Here we compare 13 crystals of the CsCl type. We calculate their mean nearest-neighbour distance, longitudinal speed of sound, Young's modulus and transverse speed of sound with r2SCAN+rVV10, using VASP.

| crystal | mean nearest-neighbour distance (Å) | longitudinal speed of sound (km/s) | Young's modulus (GPa) | transverse speed of sound (km/s) |
|---|---|---|---|---|
| CsAu | 3.64 | 1.987 | 23.28 | 1.1 |
| RbAu | 3.50 | 2.130 | 25.76 | 1.2 |
| TlI | 3.63 | 2.220 | 26.93 | 1.2 |
| MgAu | 2.82 | 3.669 | 93.65 | 1.8 |
| MgAg | 2.85 | 4.391 | 88.05 | 2.3 |
| ZrCu | 2.81 | 4.725 | 78.96 | 1.9 |
| HfRu | 2.79 | 5.124 | 286.65 | 2.8 |
| MnRh | 2.61 | 5.749 | 238.68 | 3.1 |
| FeCo | 2.45 | 6.503 | 290.73 | 3.7 |
| AlRh | 2.58 | 6.667 | 280.29 | 3.6 |
| TiRu | 2.65 | 6.846 | 314.97 | 3.8 |
| AlRu | 2.58 | 6.963 | 308.24 | 3.9 |
| AlCo | 2.44 | 7.761 | 334.55 | 4.6 |

The Young's modulus and the transverse speed of sound mostly go up together in this table. Compare MgAu and MgAg. The Young's modulus of MgAu is higher, 93.65 GPa against 88.05 GPa, but its transverse speed of sound is lower: 1.8 km/s against 2.3 km/s. We find the highest Young's modulus for AlCo, at 334.55 GPa, and the lowest Young's modulus for CsAu, at 23.28 GPa. On average, the Young's modulus is 47.56 GPa for the 3 crystals that contain gold and 224.81 GPa for the others.